Formation energy, minimum direct gap and effective electron mass in crystals of three elements

The formation energy, minimum direct gap and effective electron mass of 7 crystals of three elements follow. They were calculated with Quantum ESPRESSO 7.5, using rev-vdW-DF2.

```
crystal   structure  formation energy (eV/atom)  minimum direct gap (eV)  electron mass (mₑ)
MgIn2H8       P-3m1                        0.14                     3.45               0.589
As2Te2Se       R-3m                       -0.06                     0.31               0.073
B6AsN5        P-6m2                       -0.16                     0.46               0.092
Ge4Se3S        P2_1                       -0.27                     0.99               0.250
PdBrCl           Cc                       -0.53                     1.03               0.652
SnPb3I8        P3m1                       -0.92                     1.94               0.348
SnPbBr4        C2/m                       -1.05                     2.11               0.417
```

MgIn2H8 has the largest minimum direct gap in the table, 3.45 eV. As2Te2Se has the smallest minimum direct gap, 0.31 eV. There is a positive tendency. Where the effective electron mass is larger, the minimum direct gap is mostly larger too. An exception: PdBrCl has a larger effective electron mass than SnPbBr4 (0.652 mₑ against 0.417 mₑ). Its minimum direct gap is smaller all the same (1.03 eV against 2.11 eV).